Calculations with HSEsol in VASP give the band gaps shown here. The set holds 16 crystals of three elements. The structures were relaxed beforehand with r2SCAN, a different method. One column is different. The mean atomic mass comes from the formula, not from the calculations.

<table>
<tr><th>crystal</th><th>structure</th><th>mean atomic mass (u)</th><th>band gap (eV)</th></tr>
<tr><td>Mg2AgSb</td><td>Heusler</td><td>69.56</td><td>0.00</td></tr>
<tr><td>TlPbI3</td><td>cubic perovskite</td><td>158.46</td><td>1.84</td></tr>
<tr><td>Cd8TeSe7</td><td>C2/m</td><td>98.73</td><td>0.00</td></tr>
<tr><td>Cd2TeSe</td><td>P4/mmm</td><td>107.85</td><td>0.00</td></tr>
<tr><td>AgPSe</td><td>Pnma</td><td>72.61</td><td>0.00</td></tr>
<tr><td>AlIn2P3</td><td>P3m1</td><td>58.26</td><td>1.93</td></tr>
<tr><td>GaIn2As3</td><td>P3m1</td><td>87.35</td><td>0.25</td></tr>
<tr><td>HfTi3O8</td><td>C2/m</td><td>37.51</td><td>3.36</td></tr>
<tr><td>In2SbP</td><td>P-4m2</td><td>95.59</td><td>0.29</td></tr>
<tr><td>HfSiO4</td><td>I4_1md</td><td>45.10</td><td>4.96</td></tr>
<tr><td>CsPbBr3</td><td>Pnma</td><td>115.96</td><td>3.64</td></tr>
<tr><td>NbVN2</td><td>P-6m2</td><td>42.97</td><td>0.00</td></tr>
<tr><td>Al3In2P5</td><td>R3m</td><td>46.55</td><td>1.72</td></tr>
<tr><td>YIn3N4</td><td>P2_1/m</td><td>61.17</td><td>1.48</td></tr>
<tr><td>Na2TaO3</td><td>C2/m</td><td>45.82</td><td>1.74</td></tr>
<tr><td>BaIr2B2</td><td>I4/mmm</td><td>108.68</td><td>0.00</td></tr>
</table>

Group the crystals by whether they contain oxygen. There are 3 that do, with a mean band gap of 3.35 eV. The others have a mean of 0.86 eV. Knowing the band gap of a crystal here does not help predict its mean atomic mass.